The band gap and formation energy in this table rest on calculations with PBEsol in VASP and cover 9 crystals of space group Cm. The mean atomic mass does not come from the calculations. It follows from the formula.

```
crystal        band gap (eV)  formation energy (eV/atom)  mean atomic mass (u)
Y3AlGaN5               0.895                      −1.284                 43.35
Al3Sb2As               0.733                      −0.194                 66.56
Ge5Sn7                 0.000                       0.070                 99.51
HgCdTe2                0.000                      −0.257                142.05
In6SbAs5               0.000                      −0.157                 98.77
LiInMoO4               2.391                      −1.790                 40.24
NiPd6PtSi4Ge4          0.000                      −0.544                 80.95
ScIn3N4                0.723                      −0.455                 55.68
Al6GaAs6P              1.301                      −0.434                 50.87
```

In most pairs of crystals, the one with the higher mean atomic mass has the smaller band gap. Al3Sb2As runs against this trend. Its mean atomic mass is higher than that of ScIn3N4 (66.56 u against 55.68 u), yet its band gap is larger (0.733 eV against 0.723 eV).

Whether all of these crystals can be made does not follow from such calculations. Some exist only on paper.